### Band gaps for a set of crystals that contain sulfur

The following table covers 13 crystals that contain sulfur. The band gaps given there were calculated in GPAW with revPBE. All structures had first been relaxed with PBEsol, and the calculations were made on those. I should add that the mean atomic mass comes from the formula, not from the calculations.

```
crystal            band gap (eV)  mean atomic mass (u)
Li8Se3S (Pm-3m)             3.80                    27
Na6LiAgS4 (C2/m)            2.62                    32
Zn4CdSeS4 (R3m)             1.59                    58
AgGaS2 (I-42d)              1.15                    60
Fe2SbAsS2 (P-1)             0.59                    62
MnAg2SnS4 (I-42m)           0.00                    65
WS3 (P6/mmm)                0.00                    70
Sn3SeS2 (P-3m1)             0.00                    83
MgPbSeS (R3m)               0.79                    86
ZnHgSeS (P3m1)              0.00                    94
HgS (wurtzite)              0.00                   116
Pb3SeS2 (I4/mmm)            0.35                   127
Hg8Te7S (Pmmm)              0.00                   158
```

The mean band gap is 0.00 eV for the 3 crystals that contain mercury, against 1.09 eV for the rest. The band gap and the mean atomic mass tend to move in opposite directions: crystals with a larger band gap mostly show a lower mean atomic mass. For Pb3SeS2 and MnAg2SnS4 the tendency is reversed. The band gap is 0.35 eV for Pb3SeS2 and 0.00 eV for MnAg2SnS4, while the mean atomic mass is 127 u and 65 u, so that the mean atomic mass of Pb3SeS2 is higher despite its larger band gap.